Crystals of two elements: product of resistivity and mean free path and basal-plane Drude plasma energy

This brief covers 8 crystals of two elements. Their product of resistivity and mean free path and basal-plane Drude plasma energy were calculated with vdW-DF-cx, run in SIESTA. The mean atomic mass column follows directly from each formula and was not calculated.

| crystal | resistivity × mean free path (×10⁻¹⁶ Ω m²) | basal-plane Drude plasma energy (eV) | mean atomic mass (u) |
|---|---|---|---|
| NbIr (P4/mmm) | 5.746 | 7.983 | 142.6 |
| TiAl (P4/mmm) | 8.811 | 5.067 | 37.4 |
| PdTe2 (CdI2 type) | 12.702 | 5.847 | 120.5 |
| NbS2 (R3m) | 14.601 | 3.619 | 52.3 |
| TaS2 (R3m) | 16.168 | 3.691 | 81.7 |
| PtTe2 (CdI2 type) | 16.214 | 4.846 | 150.1 |
| SbI2 (I4/mmm) | 18.035 | 4.427 | 125.2 |
| LaI2 (I4/mmm) | 37.082 | 3.009 | 130.9 |

The largest product of resistivity and mean free path belongs to LaI2 and the smallest product of resistivity and mean free path to NbIr. As a tendency, a larger product of resistivity and mean free path goes with a lower basal-plane Drude plasma energy. For PtTe2 and NbS2 the order is different: PtTe2 has the larger product of resistivity and mean free path (16.214 ×10⁻¹⁶ Ω m² versus 14.601 ×10⁻¹⁶ Ω m²), while its basal-plane Drude plasma energy (4.846 eV) is higher than that of NbS2 (3.619 eV).